## Computed densities for crystals that contain arsenic

For 10 crystals that contain arsenic, the densities were computed with r2SCAN+D3(BJ) using VASP, and the results are given in the table. Unlike the other columns, the mean atomic mass is derived from the formula rather than from the calculations.

| crystal | structure | density (g/cm³) | mean atomic mass (u) |
|---|---|---|---|
| WAsI | Pm | 9.064 | 128.55 |
| Sb2AsSe2 | C2/m | 5.988 | 95.28 |
| RbCd2AsSe | I-4m2 | 4.633 | 92.84 |
| Ga6SbAs5 | P3m1 | 5.413 | 76.23 |
| MgSnAs2 | I-42d | 4.475 | 73.21 |
| Ga2InAsN2 | P3m1 | 6.110 | 59.53 |
| As2S3 | Pnma | 3.754 | 49.20 |
| Ca4As2O | I4/mmm | 3.463 | 46.59 |
| Al2InAsP4 | P3m1 | 3.492 | 45.95 |
| B2AsN | C2 | 3.184 | 27.64 |

Values of the density extend from 9.064 g/cm³ in the case of WAsI to 3.184 g/cm³ in the case of B2AsN. A higher density tends to go with a higher mean atomic mass, although the relation is not strict. Against this tendency, the mean atomic mass of Ga2InAsN2 is lower than that of RbCd2AsSe, 59.53 u as opposed to 92.84 u, even though Ga2InAsN2 has the higher density of the two (6.110 g/cm³ as opposed to 4.633 g/cm³). Because density is mean atomic mass divided by volume per atom, heavier atoms can be outweighed by a larger volume. This is the case for RbCd2AsSe, whose atoms take up 33.273 Å³ each against 16.180 Å³ in Ga2InAsN2, making it the less dense crystal.